We calculated the outward shift of the neighbours and maximum shift of a host atom of 20 point defects in crystals that contain nitrogen with PBEsol, using the unnamed code. The results are summarized in the table.

```
crystal      crystal structure                                                               defect  mean outward shift of neighbours (Å)  max. shift of a host atom (Å)
ZrHf2Sn3N8                  P1                           Sn vacancy (site 3 of 3), cell of 27 atoms                                 0.408                          0.894
Sn3N4                     P31c                           Sn vacancy (site 2 of 2), cell of 27 atoms                                 0.189                          0.603
Y3Sc4N7                   C2/m                            Y vacancy (site 1 of 2), cell of 41 atoms                                 0.162                          0.246
MgGa2GeN4                  I-4                                  Mg-on-Ge antisite, cell of 32 atoms                                 0.156                          0.156
ZrHf2TiC2N2             P4/mmm                                         Ti vacancy, cell of 31 atoms                                 0.137                          0.154
TiTa2Nb2N5              I4/mmm                                         Ta vacancy, cell of 49 atoms                                 0.002                          0.141
HfMoN2                   P-6m2                  N vacancy (next to 2 Hf and 3 Mo), cell of 31 atoms                                 0.069                          0.114
YSc3AlN5                    Cm                   N vacancy (next to 4 Sc and 2 Y), cell of 49 atoms                                 0.074                          0.106
Ti5Ge3N               P6_3/mcm                                          N vacancy, cell of 35 atoms                                 0.093                          0.094
Hf3CN2                    Immm                                          C vacancy, cell of 29 atoms                                 0.072                          0.085
ZrHfN2                  P4/mmm  Hf vacancy, +1% biaxial strain in the (001) plane, cell of 31 atoms                                 0.078                          0.082
Ti6CN5                    C2/m                            N vacancy (site 3 of 3), cell of 23 atoms                                 0.066                          0.070
HfTaNb4N6                 Amm2                  N vacancy (next to 5 Nb and 1 Ta), cell of 23 atoms                                 0.007                          0.054
Hf2Ti4C3N3                  Cm            Ti-on-Hf antisite (next to 4 C and 2 N), cell of 24 atoms                                -0.045                          0.050
ZrTa2Nb3N6                  Cm                  N vacancy (next to 5 Nb and 1 Zr), cell of 35 atoms                                 0.002                          0.050
Hf3N2                     R-3m                                          N vacancy, cell of 34 atoms                                 0.041                          0.049
HfTi4N5                   R-3m                                  Ti-on-Hf antisite, cell of 40 atoms                                -0.043                          0.044
ZrHf3Nb4N8               P-6m2                                  Zr-on-Hf antisite, cell of 32 atoms                                 0.018                          0.018
Hf2CN                     R-3m                                    N-on-C antisite, cell of 52 atoms                                 0.015                          0.016
Ta5NbN6                     Pm                    Nb-on-Ta antisite (site 3 of 5), cell of 24 atoms                                 0.010                          0.013
```

At 0.408 Å, the outward shift of the neighbours of the Sn vacancy in ZrHf2Sn3N8 is the largest in the set. At the other end is the Ti-on-Hf antisite in Hf2Ti4C3N3, with -0.045 Å. As a rule, the maximum shift of a host atom is larger where the outward shift of the neighbours is larger, though the trend is not strict. One exception is the N vacancy in Ti6CN5. Its outward shift of the neighbours of 0.066 Å is larger than the 0.002 Å of the Ta vacancy in TiTa2Nb2N5, but its maximum shift of a host atom, 0.070 Å, is smaller than that of the Ta vacancy in TiTa2Nb2N5, 0.141 Å. Taking only the 5 crystals that contain niobium, the outward shift of the neighbours averages 0.008 Å. The remaining crystals average 0.098 Å.